Formation energy and minimum direct gap for a set of crystals that contain zirconium

In the table below, 10 crystals that contain zirconium are listed together with their formation energy and minimum direct gap, which were calculated with PBEsol using GPAW 26.7.0. The mean atomic mass in the table is not a result of the calculations but follows from the formula.

```
crystal             mean atomic mass (u)  formation energy (eV/atom)  minimum direct gap (eV)
Ba2ZrHfO6 (Fm-3m)                     64                     −3.3949                    3.299
Zr3HfS8 (Pm)                          59                     −1.6045                    1.010
SrZr2PbO6 (P4/mmm)                    57                     −2.9193                    3.096
Sc2ZrPbO6 (I-42m)                     48                     −2.8633                    2.691
Ba2Zr7O16 (R-3)                       47                     −3.4534                    4.042
ZrSO (I-4m2)                          46                     −1.9836                    0.675
ZrTiS4 (P2_1/m)                       45                     −1.4298                    0.417
ZrHfTi2O8 (P422)                      41                     −3.3029                    3.040
Mg2ZrSnO6 (Fm-3m)                     35                     −2.1019                    0.948
ZrSi3O8 (P2/m)                        25                     −2.7797                    1.266
```

The smallest minimum direct gap is obtained for ZrTiS4, with 0.417 eV, and the largest for Ba2Zr7O16, with 4.042 eV. A higher formation energy tends to go with a smaller minimum direct gap in this table. Zr3HfS8 and ZrSO run against this tendency. Although Zr3HfS8 has the higher formation energy (−1.6045 eV/atom, compared with −1.9836 eV/atom for ZrSO), its minimum direct gap of 1.010 eV is larger than the 0.675 eV of ZrSO. Taken together, the 3 crystals that contain sulfur give a mean minimum direct gap of 0.701 eV, the remaining ones a mean of 2.626 eV.